Computed values of band gap, ionisation energy and electron affinity for films that contain gallium

Listed below are 7 films that contain gallium with their band gap, ionisation energy and electron affinity, as computed with revPBE in GPAW 26.7.0. The structures used here had been relaxed previously with a separate method, PBEsol.

```
crystal          crystal structure   film  band gap (eV)  ionisation energy (eV)  electron affinity (eV)
Li3Al2GaO6(100)               C2/m  8.7 Å            2.5                   4.871                   2.360
Sc2GaN3(010)                  Immm  6.7 Å            1.0                   3.951                   2.971
Ga2SbAs(11-20)                 R3m  4.2 Å            1.4                   4.770                   3.408
AgGaS2(110)                  I-42d  8.0 Å            1.8                   5.843                   4.000
AlGa3As2P2(010)                 Cm  9.8 Å            0.9                   5.150                   4.254
Ga2AsP(11-20)                 P3m1  5.9 Å            1.0                   5.282                   4.315
Ga2InP3(010)                  Imm2  5.9 Å            0.3                   5.288                   5.012
```

Where the ionisation energy is higher, the electron affinity is mostly larger too. Although AgGaS2(110) has a higher ionisation energy than Ga2AsP(11-20) (5.843 eV and 5.282 eV), its electron affinity of 4.000 eV is smaller than the 4.315 eV of Ga2AsP(11-20). The highest and lowest values of the ionisation energy are those of AgGaS2(110) (5.843 eV) and Sc2GaN3(010) (3.951 eV).